Results for films with (110) faces: ionisation energy, surface energy, electron affinity and mean nearest-neighbour distance

For 9 films with (110) faces we compute the ionisation energy, surface energy, electron affinity and mean nearest-neighbour distance with r2SCAN in the unnamed plane-wave code. The table gives the values.

```
crystal,crystal structure,film,ionisation energy (eV),surface energy (J/m²),electron affinity (eV),mean nearest-neighbour distance (Å)
Cd2SeS(110),P4/mmm,5.5 Å,5.5,0.3,4.41,2.68
Cs2YAgF6(110),Fm-3m,10.0 Å,6.0,0.3,2.92,2.36
Mn2As2O7(110),C2/m,15.7 Å,5.6,0.5,4.19,1.76
Li2S(110),antifluorite,8.1 Å,5.6,0.6,1.47,2.40
InP(110),zinc blende,16.6 Å,5.4,0.7,4.06,2.54
LiF(110),rock salt,10.1 Å,7.6,0.9,0.61,1.93
Mg2Ge(110),antifluorite,6.7 Å,4.1,0.9,4.03,2.72
LaNbO4(110),C2/c,4.9 Å,7.2,1.0,2.34,1.92
VCoSi(110),half-Heusler,11.5 Å,4.5,3.0,4.43,2.27
```

LiF(110) has the highest ionisation energy in the table (7.6 eV), and Mg2Ge(110) has the lowest ionisation energy (4.1 eV). The ionisation energy and the electron affinity tend to run in opposite directions: where the ionisation energy is higher, the electron affinity is usually smaller. Cd2SeS(110) departs from this tendency. Its ionisation energy is higher than that of Mg2Ge(110) (5.5 eV against 4.1 eV), but its electron affinity is larger (4.41 eV against 4.03 eV). Cd2SeS(110) and Li2S(110) have nearly the same ionisation energy (5.5 eV and 5.6 eV), but clearly different values of the electron affinity (4.41 eV and 1.47 eV).